**Calculated change in volume per atom and distance to the site's neighbours for point defects in crystals that contain arsenic**

The table below lists the change in volume per atom and distance to the site's neighbours of 10 point defects in crystals that contain arsenic. All values were calculated with PBE in VASP.

```
crystal    crystal structure                                                               defect  change in volume (%)  mean distance to neighbours (Å)
Al2AsP                 P-4m2                                            O-doped, cell of 32 atoms                -3.297                             2.10
Ga5InAs6                  Cm                                                               20% Fe                -1.902                             2.40
In4AsP3                  R3m                                           Al-doped, cell of 32 atoms                -1.499                             2.44
SrAuAs                  Cmcm  Si-doped, +3% biaxial strain in the (10-10) plane, cell of 24 atoms                -0.957                             2.47
ZnSnAsP                 Pmm2                                                             12.5% Si                -0.518                             2.49
AlIn2As2P                 Cm                                                             16.7% Fe                -0.297                             2.41
BAs                    I-4m2                     6.25% C, −0.8% biaxial strain in the (001) plane                -0.220                             2.07
V6SiAs                  Pm-3                                           Ge-doped, cell of 32 atoms                 0.210                             2.66
GaInSbAs                P3m1                                           Pb-doped, cell of 32 atoms                 1.236                             2.87
Ga3SbAs2                P3m1                                                             8.33% Pb                 3.814                             2.82
```

Pb-doped GaInSbAs has the largest distance to the site's neighbours in the table (2.87 Å), while the smallest distance to the site's neighbours belongs to BAs with 6.25% C (2.07 Å). There is a general tendency for the change in volume per atom and the distance to the site's neighbours to rise together, so a larger change in volume per atom usually comes with a larger distance to the site's neighbours.

BAs with 6.25% C departs from this tendency: its change in volume per atom is larger than that of Al-doped In4AsP3 (-0.220 % against -1.499 %), yet its distance to the site's neighbours is smaller (2.07 Å against 2.44 Å). The same kind of deviation appears for AlIn2As2P with 16.7% Fe and Si-doped SrAuAs. The change in volume per atom of AlIn2As2P with 16.7% Fe is larger (-0.297 % against -0.957 %), while its distance to the site's neighbours, 2.41 Å, is smaller than the value of 2.47 Å for Si-doped SrAuAs.